We calculated minimum direct gaps for 6 crystals that contain oxygen. The method was r2SCAN, and the program was VASP 6.6.1. Structure relaxation was done separately, with PBEsol. The mean atomic mass column is derived from the formula alone.

<table>
<tr><th>crystal</th><th>structure</th><th>minimum direct gap (eV)</th><th>mean atomic mass (u)</th></tr>
<tr><td>Ba2In2O5</td><td>Ima2</td><td>1.446</td><td>64.9</td></tr>
<tr><td>Mg2Zn3O5</td><td>Imm2</td><td>2.115</td><td>32.5</td></tr>
<tr><td>ZrTiGe2O6</td><td>R3m</td><td>2.882</td><td>38.0</td></tr>
<tr><td>SiGe2SnO8</td><td>C2</td><td>3.540</td><td>35.0</td></tr>
<tr><td>Zr2HfTiO8</td><td>I-4</td><td>3.969</td><td>44.7</td></tr>
<tr><td>Y3AlO6</td><td>Cm</td><td>4.632</td><td>39.0</td></tr>
</table>

In these data, the mean atomic mass does not follow the minimum direct gap in any clear way. The largest minimum direct gap belongs to Y3AlO6. The smallest belongs to Ba2In2O5.